**Computed band gaps of crystals of space group I-42m**

The following 11 crystals of space group I-42m were calculated with vdW-DF-cx. The program was SIESTA 5.4.2. The table shows their band gaps. A prior relaxation with PBEsol provided the crystal structures. The mean atomic mass in the table was not computed. It is fixed by the chemical formula. Such calculations do not settle whether these crystals can all be made. Some have only been described on paper.

| crystal | mean atomic mass (u) | band gap (eV) |
|---|---|---|
| CdCu2SnTe4 | 108.58 | 0.00 |
| MnCu2SnS4 | 53.62 | 0.00 |
| V2FeCoNi6Pd6 | 75.46 | 0.00 |
| Cu2ZnSnSe4 | 78.38 | 0.00 |
| ZnCu2GeSe4 | 72.62 | 0.00 |
| Ba6SiSnO10 | 62.82 | 1.91 |
| SrTi2PbO6 | 48.65 | 1.92 |
| LaYSc2O6 | 41.37 | 3.25 |
| BaSrZr2O6 | 50.34 | 3.50 |
| LaYAl2O6 | 37.78 | 3.64 |
| ZrHf3O8 | 62.89 | 4.39 |

The mean atomic mass and the band gap tend to move in opposite directions. Where the mean atomic mass is higher, the band gap is mostly smaller. Compare ZrHf3O8 and SrTi2PbO6. The mean atomic mass of ZrHf3O8 is higher, at 62.89 u against 48.65 u. Yet its band gap is larger: 4.39 eV against 1.92 eV. The crystals Ba6SiSnO10 and ZrHf3O8 have almost equal mean atomic mass (62.82 u and 62.89 u). Yet their band gap is clearly different (1.91 eV and 4.39 eV). The mean band gap is 3.10 eV among the 6 crystals that contain oxygen. It is 0.00 eV among all other entries.